We list 16 films that contain magnesium in the table below. Each row shows the band gap and electron affinity of one crystal. These values were computed with HSE06 in VASP. Before these calculations, the structures were relaxed with another method. That method was PBEsol.

<table>
<tr><th>crystal</th><th>crystal structure</th><th>film</th><th>band gap (eV)</th><th>electron affinity (eV)</th></tr>
<tr><td>MgCd3O4(010)</td><td>Amm2</td><td>13.0 Å</td><td>1.644</td><td>4.694</td></tr>
<tr><td>MgHg2SeS2(11-20)</td><td>P3m1</td><td>8.4 Å</td><td>2.117</td><td>4.186</td></tr>
<tr><td>MgTiIn2N4(11-20)</td><td>P-6m2</td><td>8.8 Å</td><td>1.223</td><td>3.634</td></tr>
<tr><td>MgZn3O4(11-20)</td><td>P3m1</td><td>8.1 Å</td><td>3.342</td><td>3.630</td></tr>
<tr><td>MgCdSeS(11-20)</td><td>R3m</td><td>8.3 Å</td><td>3.238</td><td>3.577</td></tr>
<tr><td>MgZnPI(11-20)</td><td>P3m1</td><td>8.5 Å</td><td>2.498</td><td>3.558</td></tr>
<tr><td>Mg3ZnO4(010)</td><td>C2/m</td><td>4.5 Å</td><td>2.067</td><td>3.134</td></tr>
<tr><td>MgSnCS(11-20)</td><td>R3m</td><td>5.7 Å</td><td>0.709</td><td>3.102</td></tr>
<tr><td>Mg4SiGe(11-20)</td><td>R-3m</td><td>4.5 Å</td><td>0.900</td><td>3.072</td></tr>
<tr><td>CaMgSi(010)</td><td>Pnma</td><td>11.0 Å</td><td>0.539</td><td>3.048</td></tr>
<tr><td>MgZnO2(11-20)</td><td>P3m1</td><td>4.9 Å</td><td>3.858</td><td>2.962</td></tr>
<tr><td>Mg5Se2S3(010)</td><td>Cm</td><td>6.1 Å</td><td>3.781</td><td>2.823</td></tr>
<tr><td>Mg2SeS(010)</td><td>Pmmn</td><td>10.6 Å</td><td>2.966</td><td>2.683</td></tr>
<tr><td>CaMgTe2(11-20)</td><td>P3m1</td><td>9.5 Å</td><td>3.331</td><td>2.683</td></tr>
<tr><td>Na2Mg2SbAs(110)</td><td>Pmma</td><td>4.5 Å</td><td>1.581</td><td>2.475</td></tr>
<tr><td>Mg2SnS3(010)</td><td>Immm</td><td>5.5 Å</td><td>2.760</td><td>2.466</td></tr>
</table>

The largest electron affinity belongs to MgCd3O4(010). The smallest electron affinity belongs to Mg2SnS3(010). Knowing the band gap of a crystal here says little about its electron affinity. In band gap, MgZn3O4(11-20) and CaMgTe2(11-20) hardly differ (3.342 eV and 3.331 eV). In electron affinity they differ clearly (3.630 eV and 2.683 eV).